We report calculated volume per atom and density for 9 crystals that contain tantalum. Calculations used PBEsol in GPAW 26.7.0. Mean atomic masses are derived from the formulae and do not result from the calculations.

| crystal | structure | mean atomic mass (u) | volume per atom (Å³) | density (g/cm³) |
|---|---|---|---|---|
| Ta2MnSnO8 | C2/m | 55.29 | 14.36 | 6.392 |
| TaNbSi2C4 | P3m1 | 47.26 | 12.18 | 6.441 |
| Zr3TaC4 | Pm-3m | 62.83 | 12.17 | 8.573 |
| TaBC2 | P3m1 | 53.95 | 10.15 | 8.830 |
| TaFePb2O6 | P4/mmm | 74.72 | 12.54 | 9.893 |
| TaNb3Mo2 | P-3m1 | 108.59 | 16.65 | 10.831 |
| LaTaCoAu | Amm2 | 143.94 | 20.32 | 11.762 |
| Ta3VC4 | C2/m | 80.23 | 10.51 | 12.680 |
| TaW3Mo2 | Amm2 | 154.06 | 15.85 | 16.140 |

The data show a general trend of mean atomic mass rising with volume per atom. For Ta2MnSnO8 and Ta3VC4 the trend does not hold: Ta2MnSnO8 has the larger volume per atom (14.36 Å³, 10.51 Å³ for Ta3VC4), and its mean atomic mass of 55.29 u is lower than the 80.23 u of Ta3VC4.